Point defects in crystals that contain tellurium: change in volume per atom, density of states near the Fermi level and distance to the site's neighbours

For 8 point defects in crystals that contain tellurium, the change in volume per atom, density of states near the Fermi level and distance to the site's neighbours were computed at the PBE level with GPAW 26.7.0. The results are collected in the table.

| crystal | crystal structure | defect | change in volume (%) | DOS within 0.4 eV of the Fermi level (states/eV per atom) | mean distance to neighbours (Å) |
|---|---|---|---|---|---|
| LiSnTeSe | R3m | 25% Br | 3.8 | 0.35 | 2.953 |
| FeTe2 | Pnnm | S-doped, cell of 24 atoms | −2.1 | 0.32 | 2.414 |
| TeS3 | Im-3m | Se-doped, cell of 32 atoms | −1.1 | 0.57 | 2.642 |
| GaAuTe2 | P3m1 | 11.1% Zn | −0.8 | 0.30 | 2.759 |
| GaTe | NiAs type | Si-doped, cell of 36 atoms | −0.4 | 0.32 | 2.890 |
| Cd3Te2Se | C222 | Ga-doped, cell of 24 atoms | −0.2 | 0.12 | 2.813 |
| Li2FeTe2 | P-4m2 | 16.7% W | 0.3 | 0.55 | 2.687 |
| GaInTe2 | R-3m | Ge-doped, cell of 28 atoms | 0.3 | 0.43 | 3.004 |

The largest change in volume per atom in the table is found for LiSnTeSe with 25% Br (3.8 %), the smallest for S-doped FeTe2 (−2.1 %). Where the distance to the site's neighbours is larger, the change in volume per atom is, as a rule, larger too. An exception is formed by Si-doped GaTe and Li2FeTe2 with 16.7% W: the distance to the site's neighbours of Si-doped GaTe (2.890 Å) is larger than that of Li2FeTe2 with 16.7% W (2.687 Å), yet its change in volume per atom (−0.4 %) is smaller than that of Li2FeTe2 with 16.7% W (0.3 %).